### Computed Poisson's ratio, volume per atom, longitudinal speed of sound and Debye temperature of crystals that contain aluminium

Listed below are the Poisson's ratio, volume per atom, longitudinal speed of sound and Debye temperature of 11 crystals that contain aluminium. The values were calculated with SevenNet at the SevenNet-0 level.

| crystal | structure | Poisson's ratio | volume per atom (Å³) | longitudinal speed of sound (km/s) | elastic Debye temperature (K) |
|---|---|---|---|---|---|
| ScAl3Ga2N6 | C2/m | 0.24 | 9.2 | 8.95 | 827 |
| Sc3AlN4 | Pm-3m | 0.26 | 10.8 | 9.49 | 808 |
| Sc4AlN5 | Immm | 0.27 | 10.9 | 9.27 | 773 |
| Al2In3As4P | Imm2 | 0.31 | 26.3 | 4.29 | 252 |
| AlInP2 | P-4m2 | 0.31 | 23.5 | 5.58 | 341 |
| YAl4Ga4InN10 | Pm | 0.32 | 10.0 | 7.08 | 558 |
| Zn2AlCuTe4 | Aem2 | 0.34 | 28.8 | 3.62 | 193 |
| AlGa2Co3 | I4/mmm | 0.35 | 11.9 | 5.82 | 411 |
| Al6CoNiRu4 | Cmmm | 0.36 | 13.1 | 5.78 | 388 |
| MnAl3 | Cu3Au type | 0.40 | 14.1 | 5.23 | 293 |
| Mn2Al2SiGe | P4mm | 0.41 | 14.4 | 5.40 | 292 |

Crystals with a larger volume per atom tend to show a lower Debye temperature. One counterexample is found in Sc3AlN4, whose volume per atom is larger than that of YAl4Ga4InN10 (10.8 Å³ against 10.0 Å³) while its Debye temperature is higher (808 K against 558 K).